This table brings together 11 crystals that contain oxygen and their band gaps. The numbers come from LDA calculations run in Quantum ESPRESSO 7.5. All calculations start from crystal structures relaxed with PBEsol. The mean atomic mass is included for reference and follows from the formula alone.

\begin{tabular}{lrrr}
\hline
crystal & structure & mean atomic mass (u) & band gap (eV) \\
\hline
Si2N2O & Cmc2\_1 & 20.04 & 4.9 \\
Mg2CrSO8 & Amm2 & 21.72 & 2.5 \\
Mg3NiO4 & Pm-3m & 24.45 & 0.0 \\
AlInO3 & R3c & 37.96 & 2.4 \\
SrZrO3 & Imma & 45.37 & 3.5 \\
GaInO3 & R3c & 46.51 & 1.7 \\
KTaO3 & cubic perovskite & 53.61 & 2.1 \\
TaNbO4 & Cmmm & 56.31 & 0.0 \\
Ba3Ru2PbO9 & P-3m1 & 64.35 & 0.0 \\
Ba2NbPbO6 & P4/mmm & 67.08 & 0.0 \\
ZnHgO2 & R3m & 74.49 & 0.0 \\
\hline
\end{tabular}

On the whole, crystals with a larger band gap have a lower mean atomic mass, though not every pair follows this. Not all crystals follow this pattern. The band gap is larger for KTaO3 (2.1 eV) than for Mg3NiO4 (0.0 eV), whereas the mean atomic mass of KTaO3 (53.61 u) is higher than that of Mg3NiO4 (24.45 u).